Density and volume per atom in a set of elemental crystals

Here are 10 elemental crystals. For each one the table gives the density and volume per atom. These are calculated values, from PBEsol runs in VASP.

| crystal | density (g/cm³) | volume per atom (Å³) |
|---|---|---|
| Cr (P6/mmm) | 7.57 | 11.4 |
| B (fcc) | 3.08 | 5.8 |
| W (I4_1/amd) | 17.81 | 17.1 |
| K (diamond) | 0.67 | 96.4 |
| Rb (Pnma) | 1.57 | 90.3 |
| Be (P4/mmm) | 1.40 | 10.7 |
| Mg (P6/mmm) | 1.77 | 22.8 |
| Nb (R-3m) | 8.56 | 18.0 |
| Sc (hcp) | 3.16 | 23.6 |
| Pb (diamond) | 8.35 | 41.2 |

Sorting by density does not sort by volume per atom. In this set they seem unrelated. To find the density, divide the mean atomic mass (in u) by the volume per atom (in Å³). Then multiply by 1.6605 for g/cm³. The largest volume per atom belongs to K, with 96.4 Å³. The smallest volume per atom belongs to B, with 5.8 Å³.